For 8 crystals that contain silver, the Fermi velocity, Drude plasma energy and mean nearest-neighbour distance were calculated with PBE, using VASP, and are given below.

```
crystal   structure  mean Fermi velocity (×10⁵ m/s)  Drude plasma energy (eV)  mean nearest-neighbour distance (Å)
Al2NiAg       P-6m2                            7.25                       6.3                                 2.55
AgW3           P2/m                            3.70                       4.6                                 2.68
AgMo         P4/nmm                            3.89                       5.3                                 2.71
Al3Ag         P-6m2                           10.68                       8.8                                 2.84
ScAlAg2     Heusler                            5.99                       4.7                                 2.86
LiAg2Sn     Heusler                           11.57                       6.7                                 2.89
Li2AgPb       F-43m                            9.79                       6.1                                 2.92
Ag3Ge    Cu3Au type                           10.02                       7.4                                 2.94
```

In most cases, a higher Fermi velocity went with a higher Drude plasma energy. ScAlAg2 and AgMo went against this. With a Fermi velocity of 5.99 ×10⁵ m/s, ScAlAg2 exceeded AgMo, at 3.89 ×10⁵ m/s, yet the Drude plasma energy of ScAlAg2 was 4.7 eV and thus lower than the 5.3 eV of AgMo. The Drude plasma energy ranged from 4.6 eV for AgW3 to 8.8 eV for Al3Ag.